**Table of density, volume per atom and formation energy for crystals of space group Pmm2 that contain silicon**

This table holds calculated density, volume per atom and formation energy for 13 crystals of space group Pmm2 that contain silicon. The calculations used PBEsol and were run in Quantum ESPRESSO. The mean atomic mass in the table is not a result of the calculations. It follows from the formula of each crystal. Whether each of these crystals can actually be made is not something these calculations show, and some exist only on paper.

```json
[
  {"crystal": "PtIrSi2", "density (g/cm³)": 13.2, "mean atomic mass (u)": 110.87, "volume per atom (Å³)": 13.95, "formation energy (eV/atom)": -0.63},
  {"crystal": "Si3GeO8", "density (g/cm³)": 4.8, "mean atomic mass (u)": 23.74, "volume per atom (Å³)": 8.25, "formation energy (eV/atom)": -2.52},
  {"crystal": "ZrTi2MoSi4", "density (g/cm³)": 5.4, "mean atomic mass (u)": 49.41, "volume per atom (Å³)": 15.26, "formation energy (eV/atom)": -0.48},
  {"crystal": "TiNb2VSi4", "density (g/cm³)": 5.6, "mean atomic mass (u)": 49.62, "volume per atom (Å³)": 14.66, "formation energy (eV/atom)": -0.44},
  {"crystal": "ZrSi4Ge4SnC2", "density (g/cm³)": 4.7, "mean atomic mass (u)": 53.07, "volume per atom (Å³)": 18.71, "formation energy (eV/atom)": 0.23},
  {"crystal": "ZrTi2VSi2Ge2", "density (g/cm³)": 6.0, "mean atomic mass (u)": 54.92, "volume per atom (Å³)": 15.26, "formation energy (eV/atom)": -0.49},
  {"crystal": "ZrTiTa2Si4", "density (g/cm³)": 8.2, "mean atomic mass (u)": 76.67, "volume per atom (Å³)": 15.61, "formation energy (eV/atom)": -0.46},
  {"crystal": "TiVMo2Si4", "density (g/cm³)": 5.9, "mean atomic mass (u)": 50.38, "volume per atom (Å³)": 14.13, "formation energy (eV/atom)": -0.39},
  {"crystal": "NiIrSi2", "density (g/cm³)": 10.3, "mean atomic mass (u)": 76.77, "volume per atom (Å³)": 12.41, "formation energy (eV/atom)": -0.58},
  {"crystal": "PdIrSi2", "density (g/cm³)": 10.8, "mean atomic mass (u)": 88.70, "volume per atom (Å³)": 13.63, "formation energy (eV/atom)": -0.59},
  {"crystal": "ZrHf2TiSi4", "density (g/cm³)": 7.6, "mean atomic mass (u)": 76.05, "volume per atom (Å³)": 16.61, "formation energy (eV/atom)": -0.56},
  {"crystal": "Co2NiPtSi2Ge2", "density (g/cm³)": 9.4, "mean atomic mass (u)": 71.63, "volume per atom (Å³)": 12.60, "formation energy (eV/atom)": -0.35},
  {"crystal": "CoNiSiGe", "density (g/cm³)": 7.7, "mean atomic mass (u)": 54.59, "volume per atom (Å³)": 11.78, "formation energy (eV/atom)": -0.34}
]
```

In this set, PtIrSi2 has the highest density and ZrSi4Ge4SnC2 the lowest density, with values of 13.2 g/cm³ and 4.7 g/cm³. Crystals with a higher density mostly have a higher mean atomic mass as well. ZrTi2MoSi4 does not follow this: its density is higher than that of ZrSi4Ge4SnC2 (5.4 g/cm³ against 4.7 g/cm³), yet its mean atomic mass is lower (49.41 u against 53.07 u). I find ZrSi4Ge4SnC2 to be less dense than ZrTi2MoSi4 although its atoms are heavier on average. The larger volume per atom accounts for this: 18.71 Å³ for ZrSi4Ge4SnC2 and 15.26 Å³ for ZrTi2MoSi4. Along NiIrSi2 10.3 g/cm³, PdIrSi2 10.8 g/cm³, PtIrSi2 13.2 g/cm³, where one element moves down its group, the density rises step by step.